Crystals that contain nitrogen and their computed minimum direct gaps

For 13 crystals that contain nitrogen, the following table gives the minimum direct gaps. These values come from calculations with LAK, carried out in VASP. It should be kept in mind that the geometries come from a prior relaxation with r2SCAN. Unlike the other columns, the mean atomic mass is not computed from the calculations. It is fixed by the formula alone.

```
crystal             minimum direct gap (eV)  mean atomic mass (u)
ScAlN2 (C2/m)                         2.380                  25.0
NbN (I4_1md)                          0.982                  53.5
Y3Sc2AlN6 (P2/m)                      0.855                  39.0
YScN2 (R-3m)                          1.276                  40.5
Sn3N4 (P6_3/m)                        0.851                  58.9
ScInN2 (C2/m)                         2.078                  46.9
MgSiN2 (Pna2_1)                       5.647                  20.1
Ba2AuN (R3m)                          1.197                 121.4
Y3ScGa2N6 (Pmmm)                      0.462                  44.6
AlN (wurtzite)                        5.409                  20.5
ZnAl2SnN4 (Pm)                        1.551                  36.8
YSc2Al2N5 (R3m)                       1.725                  30.3
Al2Ga3InN6 (P-4m2)                    2.234                  38.5
```

MgSiN2 stands out with a minimum direct gap of 5.647 eV, the largest in the table, while the minimum direct gap of Y3ScGa2N6, at 0.462 eV, is the smallest. As a tendency, the crystals whose minimum direct gap is larger show a lower mean atomic mass, even if a few do not fit. Ba2AuN and Y3ScGa2N6 run against this tendency. Ba2AuN has the larger minimum direct gap (1.197 eV against 0.462 eV), while its mean atomic mass of 121.4 u is higher than the 44.6 u of Y3ScGa2N6. Another case runs against the tendency too. The minimum direct gap of ScInN2 is larger than that of Y3Sc2AlN6, 2.078 eV as against 0.855 eV, but ScInN2 shows a higher mean atomic mass, 46.9 u as opposed to 39.0 u.